### Crystals of three elements: formation energy, shear modulus and bulk modulus

For 14 crystals of three elements we now have formation energy, shear modulus and bulk modulus, calculated at the PET-OMat-S level in UPET. They are all in the table.

```
crystal,structure,formation energy (eV/atom),shear modulus (GPa),bulk modulus (GPa)
In2SbP,R3m,-0.12,20.6,43.5
ScAuTe2,R3m,-0.65,4.0,13.3
LiMgPd2,Heusler,-0.62,35.1,83.6
Zr3Hf2C5,R-3m,-0.95,161.4,224.7
Mg6AgAu,P4/mmm,-0.22,20.7,48.7
TaNb3P4,C2/m,-0.57,57.0,165.7
ZrHf2N4,Pm,-1.60,42.4,127.5
GaB5P6,P31m,-0.31,120.7,134.7
Ni2SiGe,Pmn2_1,-0.38,56.3,148.4
MnFe2Co,P4mm,0.00,90.3,131.5
Al7In2Ni6,R3,-0.49,75.0,123.4
LaPd2Si,R-3m,-0.84,20.1,93.3
Pt6WMo2,C2/m,-0.37,121.7,267.4
Cd2SnS3,P-3m1,-0.47,26.3,62.7
```

MnFe2Co comes out with the highest formation energy, 0.00 eV/atom. The lowest formation energy belongs to ZrHf2N4, at -1.60 eV/atom. We see no clear connection between shear modulus and formation energy for these crystals.